### Data for crystals of space group P6_3/mmc: minimum direct gaps

The table below lists the minimum direct gaps of 10 crystals of space group P6_3/mmc, as calculated with PBEsol in FLEUR MaX-R8.1. The structures used here were obtained beforehand by relaxation with LDA. The values of the mean atomic mass follow directly from the chemical formula and are not calculated results.

| crystal | mean atomic mass (u) | minimum direct gap (eV) |
|---|---|---|
| C | 12.0 | 4.95 |
| Si | 28.1 | 1.00 |
| ScN | 29.5 | 1.02 |
| Zr2SN2 | 48.5 | 1.57 |
| SnClF | 57.7 | 2.31 |
| Na2Te | 57.9 | 1.11 |
| K2Te | 68.6 | 1.67 |
| ScInSe3 | 79.3 | 0.22 |
| Rb2Te | 99.5 | 1.61 |
| Cs2Te | 131.1 | 1.91 |

Within this table, the mean atomic mass gives no clear indication of the minimum direct gap.